The data cover 14 crystals that contain zinc. Their minimum direct gaps were computed in GPAW at the HSE06@PBE level. A prior relaxation with PBE provided the structures for these calculations. Unlike the other columns, the mean atomic mass is fixed by the formula.

| crystal | structure | mean atomic mass (u) | minimum direct gap (eV) |
|---|---|---|---|
| Zn2Cd3HgTe6 | P3m1 | 119.51 | 1.0 |
| Ba3ZnP2Te | P4/mmm | 95.27 | 1.4 |
| ZnHgSeS | R3m | 94.25 | 1.0 |
| Cs2ZnSnBr6 | I4/m | 92.93 | 2.6 |
| ZnCdSe2 | R3m | 83.93 | 1.4 |
| Zn2TeS | P-4m2 | 72.60 | 1.7 |
| ZnSe | wurtzite | 72.18 | 2.2 |
| MgZn2Se3 | P3m1 | 65.33 | 2.3 |
| ZnS | NiAs type | 48.72 | 2.6 |
| K4ZnAsP | R3m | 46.81 | 1.5 |
| Zn2SiSnN4 | Pc | 41.70 | 2.5 |
| MgZnS2 | P-4m2 | 38.45 | 3.6 |
| Na2ZnS2 | P2_1/c | 35.10 | 3.3 |
| MgZnO2 | I-42d | 30.42 | 3.7 |

As a rule, a higher mean atomic mass comes with a smaller minimum direct gap. The trend is clear but not strict. Cs2ZnSnBr6 and K4ZnAsP form an exception. The mean atomic mass of Cs2ZnSnBr6 is 92.93 u, against 46.81 u for K4ZnAsP. The minimum direct gap of Cs2ZnSnBr6 is 2.6 eV, which is larger than the 1.5 eV of K4ZnAsP. ZnHgSeS and Cs2ZnSnBr6 agree closely in mean atomic mass, with 94.25 u and 92.93 u. They differ clearly in minimum direct gap, with 1.0 eV and 2.6 eV.

The calculations cover crystals that may never have been made. Some of them exist only on paper.